Using MACE-MPA-0 in MACE 0.3.16, we calculated the volume per atom, Debye temperature and bulk modulus of 16 crystals that contain magnesium, which the table below summarizes.

\begin{tabular}{lrrrr}
\hline
crystal & structure & volume per atom (Å³) & elastic Debye temperature (K) & bulk modulus (GPa) \\
\hline
Ca2MgNi3H9 & P-3m1 & 8.418 & 596 & 94.26 \\
Li6MgO4 & P6\_3mc & 9.391 & 608 & 80.67 \\
Mg2Zn3CdO6 & Pmmm & 10.669 & 496 & 154.65 \\
MgZn4CdO6 & Cmmm & 10.764 & 465 & 155.76 \\
Mg2ZnCdO4 & P4/mmm & 11.032 & 529 & 145.68 \\
MgGeSn2O6 & R3 & 12.654 & 391 & 126.09 \\
Mg3ZnCd2O6 & P1 & 13.709 & 364 & 95.07 \\
MgZrHfO5 & Amm2 & 13.819 & 443 & 129.33 \\
Mg2ZnCd5O8 & Cm & 15.063 & 296 & 98.60 \\
Mg5ZnSe6 & Cmmm & 20.601 & 365 & 63.12 \\
CaMg9FeCo & P-6m2 & 21.501 & 344 & 34.57 \\
CaMg9Fe2 & P6/mmm & 21.527 & 346 & 35.49 \\
SrMgS2 & R-3m & 22.548 & 372 & 57.47 \\
MgZn2Hg2S5 & Imm2 & 23.336 & 239 & 57.26 \\
Mg4TeSe3 & P-43m & 28.728 & 249 & 45.73 \\
MgSnPb2Te4 & P2/m & 32.639 & 179 & 38.56 \\
\hline
\end{tabular}

Of the crystals in the table, MgZn4CdO6 has the highest bulk modulus (155.76 GPa) and CaMg9FeCo the lowest bulk modulus (34.57 GPa). Crystals with a higher bulk modulus tend to have a smaller volume per atom.

The trend does not hold for MgZrHfO5 and Li6MgO4. Although the bulk modulus of MgZrHfO5 is higher (129.33 GPa compared with 80.67 GPa), its volume per atom is larger, at 13.819 Å³ against 9.391 Å³. A further exception involves Mg2ZnCdO4 and Ca2MgNi3H9: Mg2ZnCdO4 has the higher bulk modulus (145.68 GPa against 94.26 GPa for Ca2MgNi3H9), while its volume per atom (11.032 Å³) is larger than that of Ca2MgNi3H9 (8.418 Å³). Crystals that contain oxygen, 8 in number, have a mean bulk modulus of 123.23 GPa, whereas the others have one of 53.31 GPa.